Crystals that contain gallium: band gap and volume per atom

We calculate the band gap and volume per atom of 10 crystals that contain gallium with PBEsol in VASP and collect the values in the table below. The mean atomic mass is not a result of the calculations but follows from the formula.

| crystal | mean atomic mass (u) | band gap (eV) | volume per atom (Å³) |
|---|---|---|---|
| Ga2Pt9Sn (P-3m1) | 168 | 0.00 | 15.2 |
| YGaTl (P-62m) | 121 | 0.00 | 23.0 |
| GaSb2AsP2 (P3m1) | 75 | 0.00 | 27.5 |
| Ga8As5P3 (R3m) | 64 | 0.76 | 21.7 |
| Ga3InSbN3 (Cm) | 61 | 0.00 | 18.5 |
| ScGa2InS6 (R3) | 49 | 1.21 | 19.6 |
| Y2GaBN4 (Pm) | 39 | 1.70 | 11.7 |
| AlGa4N5 (Imm2) | 38 | 2.10 | 11.2 |
| YAl2Ga3N6 (P3m1) | 36 | 2.13 | 12.0 |
| GaB5P6 (P31m) | 26 | 0.84 | 12.7 |

In most pairs of crystals, the one with the larger volume per atom has the smaller band gap. Compare Ga8As5P3 with Ga2Pt9Sn: Ga8As5P3 has the larger volume per atom (21.7 Å³ versus 15.2 Å³) but the larger band gap (0.76 eV versus 0.00 eV). The volume per atom peaks at 27.5 Å³ for GaSb2AsP2 and bottoms out at 11.2 Å³ for AlGa4N5.